# Crystals of four elements: band gap, Young's modulus and longitudinal speed of sound

This record gives calculated band gap, Young's modulus and longitudinal speed of sound for 9 crystals of four elements. The calculations were run in the unnamed code with PBEsol.

```
crystal              band gap (eV)  Young's modulus (GPa)  longitudinal speed of sound (km/s)
InCuSeS (C2)                 0.000                     58                               4.180
In3Ag3Te5Se (Cm)             0.000                     60                               3.497
Th2AsPTe2 (P-4m2)            0.000                    104                               3.974
AlB2SbAs2 (P3m1)             0.260                    162                               6.124
Li2NbBiO6 (R-3)              1.494                    193                               6.149
Sc2TaNbRu4 (P4/mmm)          0.000                    270                               5.905
SrTaNO2 (C2/m)               1.077                    278                               6.444
Hf2V2CN3 (C2/m)              0.000                    398                               6.795
Zr2NbC2N (P-3m1)             0.000                    457                               8.429
```

A higher Young's modulus mostly went together with a higher longitudinal speed of sound. The trend did not hold for In3Ag3Te5Se compared with InCuSeS. Although In3Ag3Te5Se had the higher Young's modulus (60 GPa versus 58 GPa), its longitudinal speed of sound (3.497 km/s) was lower than that of InCuSeS (4.180 km/s).

The upper end of the Young's modulus range was 457 GPa, for Zr2NbC2N. The lower end was 58 GPa, for InCuSeS. A mean Young's modulus of 378 GPa was found for the 3 crystals that contain nitrogen, compared with 141 GPa for the remainder. Band gaps from PBEsol tended to fall short of measured gaps. These calculations did not establish whether every crystal listed could be made. Some of them existed only on paper.